Density, volume per atom and formation energy of crystals of space group P6_3/mcm

Using MACE with MACE-MPA-0, we computed the density, volume per atom and formation energy of 8 crystals of space group P6_3/mcm. The table gives the values. The mean atomic mass was not a result of the calculations. It follows from the formula.

```
crystal    density (g/cm³)  volume per atom (Å³)  formation energy (eV/atom)  mean atomic mass (u)
Ta5Si3                12.9                15.960                       -0.52                123.63
Ta3SnS6                6.6                21.643                       -1.03                 85.39
Hf3Cr2Al3              8.8                16.907                       -0.22                 90.05
Zr3Ta2Si3              8.4                17.793                       -0.78                 89.98
Hf5Si3                11.1                18.273                       -0.74                122.09
Ba6GaN5                5.2                25.426                       -0.45                 80.31
La5Sn3Cl               6.4                31.182                       -1.08                120.68
Hf3Nb2Al3              8.9                18.778                       -0.35                100.28
```

The volume per atom ranged from 15.960 Å³ for Ta5Si3 to 31.182 Å³ for La5Sn3Cl. On the whole, the density tended to be lower where the volume per atom was larger. Comparing Hf5Si3 with Hf3Cr2Al3 gave an exception. Hf5Si3 had a larger volume per atom, 18.273 Å³ against 16.907 Å³, and still a density that was higher, 11.1 g/cm³ against 8.8 g/cm³. Hf5Si3 was denser than Hf3Cr2Al3 even though its atoms took up more room. Its atoms were heavier, with a mean mass of 122.09 u against 90.05 u, and that accounted for the difference. The mean volume per atom was 17.342 Å³ among the 3 crystals that contain silicon and 22.787 Å³ among the rest.